GPAW calculations at the PBE+D3(BJ) level gave the change in volume per atom and distance to the site's neighbours of 8 point defects in crystals that contain sulfur shown in the table.

\begin{tabular}{lrrrr}
\hline
crystal & crystal structure & defect & change in volume (\%) & mean distance to neighbours (Å) \\
\hline
Mo2Te2SeS & P3m1 & P-doped, cell of 24 atoms & -0.9 & 2.4424 \\
WMoS4 & P-6m2 & In-doped, cell of 24 atoms & 3.5 & 2.5400 \\
In2SeS & P-6m2 & As-doped, cell of 32 atoms & -0.2 & 2.5800 \\
VWMo2S8 & Pmm2 & 12.5\% As & -0.2 & 2.5983 \\
ZrHfS4 & P-3m1 & As-doped, cell of 36 atoms & -0.7 & 2.6658 \\
HfSeS & P3m1 & 8.33\% Cl & -0.7 & 2.6847 \\
Pt2Se3S & P3m1 & 8.33\% I & 2.7 & 2.7003 \\
Zr2SeS3 & P3m1 & 16.7\% As & -0.4 & 2.7471 \\
\hline
\end{tabular}

The distance to the site's neighbours ranges from 2.4424 Å for P-doped Mo2Te2SeS to 2.7471 Å for Zr2SeS3 with 16.7% As. Comparing the change in volume per atom with the distance to the site's neighbours for these crystals gives no clear relation. Separating the 3 crystals that contain molybdenum from the others gives mean distances to the site's neighbours of 2.5269 Å and 2.6756 Å, respectively.